### Computed density of states near the Fermi level and net spin moment per atom for a set of films that contain cobalt

The table below collects the calculated density of states near the Fermi level and net spin moment per atom of 11 films that contain cobalt, obtained with HSE06 in the unnamed plane-wave code. All structures had first been relaxed with PBEsol.

| crystal | crystal structure | film | DOS within 0.2 eV of the Fermi level (states/eV per atom) | net moment per atom (μB) |
|---|---|---|---|---|
| Co3Rh(311) | Cu3Au type | 4.3 Å | 0.234 | 1.82 |
| MnAlCo2(110) | Heusler | 4.0 Å | 0.382 | 1.65 |
| Co3Rh2(0001) | – | 10 Å, Rh at the surface | 0.425 | 1.38 |
| TiNbCo(001) | – | 10 Å, Nb at the surface | 0.515 | 0.92 |
| CoPt3(111) | – | 11 Å, Co at the surface | 0.538 | 0.79 |
| Al3Co3Cu3Ir(11-20) | – | 8 Å, Co at the surface | 0.295 | 0.58 |
| Zn2Co3Pt15(111) | – | 11 Å, Zn at the surface | 0.518 | 0.55 |
| Ti2Co3Pt15(111) | – | 11 Å, Ti at the surface | 0.559 | 0.53 |
| Ti2Co(001) | I4/mmm | 9.5 Å | 0.472 | 0.52 |
| Al4Co3Ni2Ru3(100) | P2/m | 18.2 Å | 0.341 | 0.50 |
| Ba2CoPdAs2(11-20) | – | 9 Å, Co at the surface | 0.319 | 0.40 |

Here the net spin moment per atom and the density of states near the Fermi level appear to vary independently of each other. At the top of the range in net spin moment per atom stands Co3Rh(311) with 1.82 μB, while Ba2CoPdAs2(11-20), with 0.40 μB, sits at the bottom.